For 7 crystals that contain phosphorus, the elastic constant C13 and minimum direct gap were computed at the PBEsol level with VASP. The values are given in the table.

| crystal | structure | C13 (GPa) | minimum direct gap (eV) |
|---|---|---|---|
| AlGa2Sb2P | I-4m2 | 44 | 0.518 |
| AlB2SbP2 | P3m1 | 48 | 0.530 |
| InP | wurtzite | 37 | 0.636 |
| Ga3CuP2S2 | P-4m2 | 65 | 0.708 |
| Ga2SbP | I-42d | 48 | 0.794 |
| Al2BAs2P | I-4m2 | 65 | 0.953 |
| Zn2AlPN4 | I-4 | 159 | 3.473 |

Across the table, the minimum direct gap and the elastic constant C13 mostly increased together. The comparison of InP with AlGa2Sb2P ran counter to this: a minimum direct gap of 0.636 eV against 0.518 eV came with an elastic constant C13 of 37 GPa against 44 GPa, so the elastic constant C13 of InP was lower. The calculations placed Zn2AlPN4 at the top of the range in minimum direct gap, with 3.473 eV, and AlGa2Sb2P at the bottom, with 0.518 eV.